For 13 point defects in crystals that contain niobium, the change in volume per atom, substitution energy and density of states near the Fermi level were calculated with PBEsol, using the unnamed plane-wave code. The results are given in the following table.

```json
[
  {"crystal": "Nb3Pt", "crystal structure": "Pm-3n", "defect": "Hf-doped, cell of 32 atoms", "change in volume (%)": 0.52, "substitution energy (eV)": -0.38, "DOS within 0.4 eV of the Fermi level (states/eV per atom)": 1.06},
  {"crystal": "Nb3In", "crystal structure": "Pm-3n", "defect": "Ti-doped, cell of 32 atoms", "change in volume (%)": -0.09, "substitution energy (eV)": -0.25, "DOS within 0.4 eV of the Fermi level (states/eV per atom)": 1.28},
  {"crystal": "NbNi3", "crystal structure": "Pmmn", "defect": "Ta-doped, cell of 32 atoms", "change in volume (%)": -0.01, "substitution energy (eV)": -0.21, "DOS within 0.4 eV of the Fermi level (states/eV per atom)": 0.65},
  {"crystal": "Ta2NbP3", "crystal structure": "Amm2", "defect": "Ti-doped, cell of 30 atoms", "change in volume (%)": -0.13, "substitution energy (eV)": -0.08, "DOS within 0.4 eV of the Fermi level (states/eV per atom)": 0.29},
  {"crystal": "Nb3Sb", "crystal structure": "Pm-3n", "defect": "Ge-doped, cell of 32 atoms", "change in volume (%)": -0.87, "substitution energy (eV)": 0.08, "DOS within 0.4 eV of the Fermi level (states/eV per atom)": 0.82},
  {"crystal": "Nb3Si", "crystal structure": "Pm-3n", "defect": "Ta-doped, cell of 32 atoms", "change in volume (%)": 0.01, "substitution energy (eV)": 0.15, "DOS within 0.4 eV of the Fermi level (states/eV per atom)": 1.06},
  {"crystal": "NbRu3", "crystal structure": "Cu3Au type", "defect": "V-doped, cell of 32 atoms", "change in volume (%)": -0.84, "substitution energy (eV)": 0.26, "DOS within 0.4 eV of the Fermi level (states/eV per atom)": 1.08},
  {"crystal": "NbAl3", "crystal structure": "I4/mmm", "defect": "Sn-doped, cell of 36 atoms", "change in volume (%)": 1.28, "substitution energy (eV)": 1.18, "DOS within 0.4 eV of the Fermi level (states/eV per atom)": 0.19},
  {"crystal": "Nb2C", "crystal structure": "CdI2 type", "defect": "P-doped, −1% biaxial strain in the (0001) plane, cell of 27 atoms", "change in volume (%)": 1.10, "substitution energy (eV)": 1.37, "DOS within 0.4 eV of the Fermi level (states/eV per atom)": 0.49},
  {"crystal": "NbSiAs", "crystal structure": "P4/nmm", "defect": "Pb-doped, cell of 24 atoms", "change in volume (%)": 2.29, "substitution energy (eV)": 1.92, "DOS within 0.4 eV of the Fermi level (states/eV per atom)": 0.25},
  {"crystal": "TaNb3Se8", "crystal structure": "P2/m", "defect": "Sb-doped, cell of 24 atoms", "change in volume (%)": 3.67, "substitution energy (eV)": 2.08, "DOS within 0.4 eV of the Fermi level (states/eV per atom)": 0.54},
  {"crystal": "Ta2NbC3", "crystal structure": "P-3m1", "defect": "Sn-doped, cell of 24 atoms", "change in volume (%)": 1.49, "substitution energy (eV)": 5.66, "DOS within 0.4 eV of the Fermi level (states/eV per atom)": 0.33},
  {"crystal": "NbC", "crystal structure": "rock salt", "defect": "Bi-doped, cell of 32 atoms", "change in volume (%)": 2.87, "substitution energy (eV)": 7.30, "DOS within 0.4 eV of the Fermi level (states/eV per atom)": 0.33}
]
```

Of all entries, Sb-doped TaNb3Se8 has the largest change in volume per atom (3.67 %) and Ge-doped Nb3Sb the smallest (-0.87 %). As a tendency, the crystals whose change in volume per atom is larger also show a higher substitution energy. Compared with V-doped NbRu3, Hf-doped Nb3Pt has a larger change in volume per atom, 0.52 % against -0.84 %. Its substitution energy, however, is lower: -0.38 eV against 0.26 eV.